## Density of states near the Fermi level, density and mean nearest-neighbour distance for a set of crystals that contain cobalt

This table holds the density of states near the Fermi level, density and mean nearest-neighbour distance that I calculated for 13 crystals that contain cobalt. The calculations were done with AM05 in SIESTA. The mean atomic mass is not a result of the calculations. It follows directly from the formula.

```
crystal	DOS within 0.2 eV of the Fermi level (states/eV per atom)	mean atomic mass (u)	density (g/cm³)	mean nearest-neighbour distance (Å)
CoMo (CsCl type)	1.79	77.4	9.922	2.5630
HfCo4Mo (F-43m)	1.59	85.0	11.573	2.4797
CoNiCu (C2)	1.20	60.4	9.479	2.4357
Ti2CoCu (P4mm)	1.10	54.6	6.822	2.5159
Fe4Co3Ni (P4/mmm)	1.01	57.4	8.682	2.4207
CaCoNiSb2 (I-4m2)	0.85	80.2	6.745	2.6514
Al2CoNi (Heusler)	0.77	42.9	6.160	2.4674
Co3Pb2S2 (R-3m)	0.71	93.6	9.513	2.3234
AlGaCo2 (P4/mmm)	0.51	53.6	7.805	2.4565
Co2Ni2Si3Ge (Pm)	0.36	49.0	6.842	2.2739
MnCo2Si (Heusler)	0.32	50.2	7.759	2.4080
CoCuSiGe (Pmc2_1)	0.31	55.8	7.236	2.3063
CoPtSiGe (P2_1/m)	0.23	88.7	10.697	2.3450
```

Of all the crystals, HfCo4Mo has the highest density, at 11.573 g/cm³, and Al2CoNi has the lowest, at 6.160 g/cm³. The mean atomic mass and the density tend to rise together: a higher mean atomic mass usually comes with a higher density.

This does not hold for CaCoNiSb2 and AlGaCo2. Although CaCoNiSb2 has the higher mean atomic mass (80.2 u against 53.6 u), its density of 6.745 g/cm³ is lower than that of AlGaCo2, 7.805 g/cm³. Why is CaCoNiSb2 less dense than AlGaCo2 when its atoms are heavier? They take up more room, 19.757 Å³ per atom compared with 11.412 Å³, and density is mean atomic mass over volume per atom.